# Young's modulus and volume per atom of crystals of space group Amm2

For 10 crystals of space group Amm2, the Young's modulus and volume per atom were calculated with SevenNet-0 using SevenNet. The values are given below.

```
crystal	Young's modulus (GPa)	volume per atom (Å³)
Ta2VN3	343.33	10.417
TaVN2	305.79	10.089
AuPd5Sn2	47.50	17.020
Co9Cu5	133.27	11.172
HgSn3Te3Se	32.48	31.662
Al2GaBSb3N	44.11	21.574
ScTaPb2O6	109.97	14.246
Ta2VRu3Si3	120.09	14.596
CsRbCu2O4	25.85	21.714
Li8TiGeO8	104.31	10.141
```

A higher Young's modulus mostly goes together with a smaller volume per atom in this table. An exception is found for Co9Cu5 and Li8TiGeO8: Co9Cu5 has the higher Young's modulus of the two (133.27 GPa against 104.31 GPa), yet its volume per atom is larger (11.172 Å³ against 10.141 Å³). The smallest volume per atom is obtained for TaVN2 (10.089 Å³) and the largest volume per atom for HgSn3Te3Se (31.662 Å³). When only the 4 crystals that contain tantalum are considered, the mean volume per atom is 12.337 Å³. The rest average 18.881 Å³.